# Calculated defect formation energy and density of states near the Fermi level of point defects in crystals that contain nitrogen

Here we turn to 13 point defects in crystals that contain nitrogen, whose defect formation energy and density of states near the Fermi level were calculated with PBEsol. All calculations were made in Quantum ESPRESSO 7.5, and the table below sets out the results.

```
crystal	crystal structure	defect	defect formation energy (eV)	DOS within 0.4 eV of the Fermi level (states/eV per atom)
ZrTiNbN3	Imm2	Zr vacancy, cell of 29 atoms	2.9	0.364
TaMoN2	P-3m1	Ta vacancy, cell of 35 atoms	1.8	0.317
TaNbN2	P-3m1	Nb vacancy, cell of 31 atoms	2.3	0.279
Ga2AsN	R3m	As vacancy, cell of 27 atoms	0.0	0.110
ZrN	NiAs type	H interstitial, +0.8% biaxial strain in the (0001) plane, cell of 37 atoms	0.5	0.245
Ti5CN4	R-3m	N-on-C antisite, cell of 40 atoms	-2.0	0.382
TaNb2N3	P-6m2	Ta vacancy, cell of 23 atoms	4.1	0.279
WMoN2	P3m1	N vacancy (site 3 of 4), cell of 31 atoms	1.6	0.371
Ti2CN	Pmmn	N-on-C antisite, cell of 32 atoms	-2.0	0.304
Hf4C3N	R-3m	N-on-C antisite (site 1 of 2), cell of 32 atoms	-2.0	0.181
In2AsN	P-4m2	As interstitial, cell of 33 atoms	0.8	0.112
TaNbCN	R3m	C vacancy, cell of 27 atoms	1.1	0.346
Zr4Al2CN	P-3m1	Al interstitial, cell of 33 atoms	-0.4	0.368
```

Between the defect formation energy and the density of states near the Fermi level no clear relation can be seen in this table. The density of states near the Fermi level spans a range from 0.110 states/eV per atom for the As vacancy in Ga2AsN up to 0.382 states/eV per atom for the N-on-C antisite in Ti5CN4. Averaged over the 3 crystals that contain titanium, the density of states near the Fermi level comes to 0.350 states/eV per atom, compared with 0.261 states/eV per atom for the rest.

All defects considered here are neutral. Their energies refer to exchange of atoms with the pure elements.